Screening of sheets that contain hafnium: ionisation energy, band gap and energy above the bulk

This table reports calculated ionisation energy, band gap and energy above the bulk for 11 sheets that contain hafnium. All values come from r2SCAN+D3(BJ) calculations performed in VASP.

| crystal | form | ionisation energy (eV) | band gap (eV) | energy above the bulk (J/m²) |
|---|---|---|---|---|
| ZrHfTeS3 | single layer | 5.233 | 0.169 | 0.303 |
| HfTiSe4 | single layer | 5.586 | 0.208 | 0.371 |
| Hf2TiSe6 | 2 layers | 5.677 | 0.313 | 0.369 |
| Hf2TiSe3S3 | single layer | 5.955 | 0.519 | 0.350 |
| HfSnS4 | single layer | 6.909 | 0.715 | 0.297 |
| ZrHf2Se5S | 2 layers | 5.956 | 0.909 | 0.345 |
| Hf3Se5S | 2 layers | 5.941 | 0.981 | 0.349 |
| HfPtS4 | 2 layers | 6.445 | 1.165 | 0.301 |
| ZrHf2Se2S4 | single layer | 6.308 | 1.240 | 0.327 |
| Zr2HfSnS8 | single layer | 6.858 | 1.306 | 0.315 |
| ZrHfS4 | 2 layers | 6.720 | 1.473 | 0.351 |

On the whole, a higher ionisation energy is accompanied by a larger band gap. One departure from the trend concerns HfSnS4 and ZrHf2Se2S4. With 6.909 eV against 6.308 eV, HfSnS4 has the higher ionisation energy, but its band gap (0.715 eV) is smaller than that of ZrHf2Se2S4 (1.240 eV). For HfSnS4 the ionisation energy is 6.909 eV, for Zr2HfSnS8 it is 6.858 eV, practically the same. Their band gap, however, is 0.715 eV and 1.306 eV respectively. Taking separately the 3 crystals that contain titanium, one finds a mean ionisation energy of 5.739 eV for them and of 6.296 eV for the rest. The highest ionisation energy in the table belongs to HfSnS4, with 6.909 eV. At the other end of the range lies ZrHfTeS3, with 5.233 eV.